The table below lists the band gap and formation energy of 6 crystals of four elements, calculated with r2SCAN+rVV10 in the unnamed code.

| crystal | structure | band gap (eV) | formation energy (eV/atom) |
|---|---|---|---|
| GaB5PN5 | P3m1 | 0.000 | −0.46 |
| HgSnPb4S6 | P-3m1 | 0.483 | −0.59 |
| Zn2Cd2SeS3 | P3m1 | 1.307 | −0.86 |
| MgMoPb2O6 | I4/m | 1.691 | −2.04 |
| BaTi2PbO6 | I4mm | 2.297 | −3.05 |
| LaYI2O2 | Imma | 4.025 | −3.20 |

Among these crystals, GaB5PN5 shows the highest formation energy (−0.46 eV/atom), while LaYI2O2 shows the lowest (−3.20 eV/atom). The ranking by band gap is the exact inverse of the ranking by formation energy for every crystal in the table. For the 3 crystals that contain oxygen, the mean formation energy comes to −2.76 eV/atom, whereas the other crystals average −0.64 eV/atom.

Such calculations leave open whether all the crystals listed can be made, and some exist only as theoretical structures.